**Comparison of films with (111) faces that contain chlorine by calculated mean nearest-neighbour distance, electron affinity, band gap and ionisation energy**

Calculations with PBEsol in Quantum ESPRESSO were carried out for 9 films with (111) faces that contain chlorine. The resulting mean nearest-neighbour distance, electron affinity, band gap and ionisation energy are summarized in the table.

<table>
<tr><th>crystal</th><th>crystal structure</th><th>film</th><th>mean nearest-neighbour distance (Å)</th><th>electron affinity (eV)</th><th>band gap (eV)</th><th>ionisation energy (eV)</th></tr>
<tr><td>CaClF(111)</td><td>–</td><td>8 Å, F at the surface</td><td>2.77</td><td>1.532</td><td>4.74</td><td>6.3</td></tr>
<tr><td>BaCl2(111)</td><td>fluorite</td><td>4.2 Å</td><td>3.15</td><td>1.835</td><td>5.20</td><td>7.0</td></tr>
<tr><td>CaCl2(111)</td><td>–</td><td>8 Å, Cl at the surface</td><td>2.85</td><td>2.107</td><td>5.23</td><td>7.3</td></tr>
<tr><td>SrCl2(111)</td><td>fluorite</td><td>4.0 Å</td><td>3.02</td><td>2.134</td><td>5.06</td><td>7.2</td></tr>
<tr><td>CaBrCl(111)</td><td>–</td><td>8 Å, Br at the surface</td><td>2.90</td><td>2.526</td><td>4.88</td><td>7.4</td></tr>
<tr><td>CaICl(111)</td><td>–</td><td>8 Å, I at the surface</td><td>2.96</td><td>2.889</td><td>4.22</td><td>7.1</td></tr>
<tr><td>Sr3Cl2F4(111)</td><td>–</td><td>10 Å, Cl at the surface</td><td>2.56</td><td>3.214</td><td>5.38</td><td>8.6</td></tr>
<tr><td>Cs2SnCl6(111)</td><td>Fm-3m</td><td>11.9 Å</td><td>2.70</td><td>4.078</td><td>2.77</td><td>6.8</td></tr>
<tr><td>Si3Cl(111)</td><td>–</td><td>9 Å, H-capped, Cl at the surface</td><td>2.21</td><td>4.846</td><td>0.81</td><td>5.7</td></tr>
</table>

Values of the ionisation energy range from 5.7 eV for Si3Cl(111) to 8.6 eV for Sr3Cl2F4(111). A broad positive relation between band gap and ionisation energy is seen: the crystals with a larger band gap mostly show a higher ionisation energy. An exception to this tendency is provided by BaCl2(111) and CaBrCl(111): BaCl2(111) has the larger band gap of the two (5.20 eV against 4.88 eV), yet its ionisation energy (7.0 eV) is lower than that of CaBrCl(111) (7.4 eV).